## Comparing elastic constant C44 and bulk modulus across crystals that contain oxygen

The table lists the elastic constant C44 and bulk modulus of 9 crystals that contain oxygen. We calculate all values with SevenNet-0+D3(BJ) in SevenNet 0.13.0.

| crystal | structure | C44 (GPa) | bulk modulus (GPa) |
|---|---|---|---|
| BeO | zinc blende | 196.8 | 232 |
| Ba3ZrSn2O9 | P-3m1 | 88.6 | 148 |
| ScTaGe2O8 | I-4m2 | 69.0 | 206 |
| ZnO | zinc blende | 59.1 | 136 |
| MgHf2ZnO6 | R3 | 53.8 | 158 |
| BSbO4 | I-4 | 25.8 | 35 |
| Rb2BaMgP2O8 | P-3m1 | 25.1 | 75 |
| MgZnCd2O4 | P3m1 | 20.8 | 108 |
| RbKSn2O3 | R-3m | 9.4 | 23 |

The bulk modulus ranges from 23 GPa for RbKSn2O3 up to 232 GPa for BeO. As a rule, the table shows a higher elastic constant C44 for crystals whose bulk modulus is higher. Compared with BSbO4, MgZnCd2O4 goes against the trend. It has a higher bulk modulus, 108 GPa instead of 35 GPa, and still its elastic constant C44 of 20.8 GPa is lower than the 25.8 GPa of BSbO4.